Calculation results for crystals of space group Pmc2_1 that contain oxygen, formation energy, effective electron mass and band gap

VASP 6.6.1 was used with PBEsol to calculate the formation energy, effective electron mass and band gap of 17 crystals of space group Pmc2_1 that contain oxygen. The table gives the results. Unlike the other columns, the mean atomic mass is fixed by the formula. It was not calculated.

```
crystal     formation energy (eV/atom)  electron mass (mₑ)  band gap (eV)  mean atomic mass (u)
Mg3ZnSi2O8                     -2.7081                0.39          4.132                    23
SrSc2HfO6                      -3.4721                1.32          3.785                    45
BaSrHf2O6                      -3.4860                0.47          3.567                    68
BaSc2HfO6                      -3.4054                1.28          3.479                    50
BaSc2ZrO6                      -3.3858                1.38          3.232                    41
MgAlNO                         -2.0374                0.29          2.745                    20
ZnGeO2                         -1.3167                0.84          2.089                    43
MgZnO2                         -2.1059                0.27          2.020                    30
CaAlNO                         -2.0919                0.35          1.824                    24
La4Se3SO2                      -2.6240                0.56          1.720                    86
ZnCdSiO4                       -1.8440                0.23          1.538                    39
HgSiH2O4                       -1.4239                0.31          0.819                    37
ZnCdSnO4                       -1.4512                0.15          0.731                    51
Cd2AgBiO4                      -0.8035                0.69          0.633                    76
HgGeH2O4                       -1.0999                0.23          0.413                    42
LiInSnO4                       -1.6655                0.24          0.339                    43
TaSbO5                         -2.1004                0.47          0.177                    55
```

The band gap tends to fall as the formation energy rises. It is mostly smaller where the formation energy is higher. ZnGeO2 is an exception. Its formation energy is higher than that of TaSbO5, -1.3167 eV/atom against -2.1004 eV/atom. Yet its band gap is larger, 2.089 eV against 0.177 eV.

With PBEsol, calculated band gaps tend to be too small. Not every crystal here is known to be makeable. Some exist only on paper. Calculations like these cannot settle that.